What follows is a table of 6 point defects in crystals that contain oxygen with their change in volume per atom, substitution energy and distance to the site's neighbours, each value calculated with PBEsol in the unnamed code.

```
crystal	crystal structure	defect	change in volume (%)	substitution energy (eV)	mean distance to neighbours (Å)
IrO2	P4_2/mnm	Sr-doped, cell of 24 atoms	5.60	-1.7	2.26
ZrO2	P2_1/c	Ce-doped, cell of 24 atoms	2.94	0.8	2.26
CoPtO2	R-3m	F-doped, cell of 28 atoms	1.26	1.2	2.01
SrCaRu2O6	Amm2	H-doped, cell of 30 atoms	-0.52	2.9	1.82
Ba2CuO3	Immm	N-doped, cell of 30 atoms	0.35	4.1	1.97
SrTiO3	I4/mcm	Re-doped, cell of 40 atoms	-1.12	10.6	2.65
```

No crystal in the table has a distance to the site's neighbours above that of Re-doped SrTiO3, which is 2.65 Å, or below that of H-doped SrCaRu2O6, which is 1.82 Å. The distance to the site's neighbours and the change in volume per atom do not seem to be connected in any obvious way here.

Each defect is neutral, and its energy is for atoms exchanged with the pure elements.